The mean nearest-neighbour distance and maximum atomic spin moment of films with (101) faces

For 10 films with (101) faces, the mean nearest-neighbour distance and maximum atomic spin moment were calculated with PBEsol using VASP 6.6.1, and the results are collected in the following table.

<table>
<tr><th>crystal</th><th>crystal structure</th><th>film</th><th>mean nearest-neighbour distance (Å)</th><th>max. spin moment of an atom (μB)</th></tr>
<tr><td>SrFe2As2(101)</td><td>I4/mmm</td><td>11.1 Å</td><td>2.443</td><td>1.94</td></tr>
<tr><td>CsMn2P2(101)</td><td>I4/mmm</td><td>3.6 Å</td><td>2.455</td><td>2.94</td></tr>
<tr><td>RbFe2As2(101)</td><td>I4/mmm</td><td>10.7 Å</td><td>2.510</td><td>2.22</td></tr>
<tr><td>FePt(101)</td><td>P4/mmm</td><td>6.5 Å</td><td>2.609</td><td>2.98</td></tr>
<tr><td>CoSn2(101)</td><td>I4/mcm</td><td>4.1 Å</td><td>2.602</td><td>0.51</td></tr>
<tr><td>Co10B3C2(101)</td><td>–</td><td>8 Å, C at the surface</td><td>1.993</td><td>1.15</td></tr>
<tr><td>CoPd3Pt2(101)</td><td>–</td><td>14 Å, Co at the surface</td><td>2.641</td><td>2.13</td></tr>
<tr><td>EuCo2As2(101)</td><td>I4/mmm</td><td>7.4 Å</td><td>2.393</td><td>6.52</td></tr>
<tr><td>CrSb2(101)</td><td>I4/mcm</td><td>10.6 Å</td><td>2.706</td><td>2.73</td></tr>
<tr><td>Fe2B(101)</td><td>I4/mcm</td><td>4.8 Å</td><td>2.041</td><td>2.39</td></tr>
</table>

Of the crystals listed, CrSb2(101) has the largest mean nearest-neighbour distance (2.706 Å), while the smallest mean nearest-neighbour distance belongs to Co10B3C2(101) (1.993 Å). Comparing the maximum atomic spin moment with the mean nearest-neighbour distance across the table reveals no clear trend.